# Table of minimum direct gap, ionisation energy and electron affinity for films that contain oxygen

We calculated the minimum direct gap, ionisation energy and electron affinity of 10 films that contain oxygen with LDA in GPAW. The table reports the results. A separate relaxation with PBE supplied the crystal structures.

```
crystal,crystal structure,film,minimum direct gap (eV),ionisation energy (eV),electron affinity (eV)
ZrHfO4(010),P2_1/m,5.4 Å,2.9,5.9,3.0
Ta2O5(010),Pmmn,19.7 Å,1.9,6.0,5.1
MgTi2O5(001),Cmcm,5.1 Å,2.9,6.4,3.8
SnO2(001),rutile,8.1 Å,0.2,6.5,6.3
Al2O3(0001),R-3c,10.9 Å,4.7,6.8,2.1
SnSiO4(010),Cmmm,9.8 Å,1.1,7.2,6.2
TiO2(10-11),P3_121,3.9 Å,2.5,7.6,5.1
SiGeO4(100),Cmmm,9.2 Å,2.3,8.1,5.8
HfSiO4(110),I4_1/amd,4.7 Å,3.7,8.1,4.4
CO2(100),P4_12_12,6.1 Å,4.8,9.2,4.4
```

The minimum direct gap mostly falls as the electron affinity rises. Compare CO2(100) with ZrHfO4(010). The electron affinity is 4.4 eV for CO2(100) and 3.0 eV for ZrHfO4(010). The minimum direct gap, however, is 4.8 eV for CO2(100) and 2.9 eV for ZrHfO4(010), so it is larger for CO2(100). The minimum direct gap is largest for CO2(100) (4.8 eV). It is smallest for SnO2(001) (0.2 eV).